We ran r2SCAN calculations in the unnamed plane-wave code for 7 point defects in crystals that contain lead. The table gives the resulting distance to the site's neighbours and change in volume per atom for each of them.

```
crystal	crystal structure	defect	mean distance to neighbours (Å)	change in volume (%)
PbO2	Pa-3	25% Ge	1.9295	-9.142
SnPbSeS	R3m	Ga-doped, cell of 28 atoms	2.9924	-3.636
PbS	rock salt	6.25% Ir	2.4842	-2.685
MgAu2Sn2Pb	R3m	25% Ge	2.7420	-2.350
CdPb3Te4	R-3m	Ag-doped, cell of 32 atoms	3.0666	-0.823
GePb3C2	P3m1	12.5% B	2.3663	-0.202
Si5Ge5Pb2	P3m1	Bi-doped, cell of 36 atoms	2.6236	0.673
```

If you sort the crystals by distance to the site's neighbours, the change in volume per atom does not rise or fall in any clear pattern.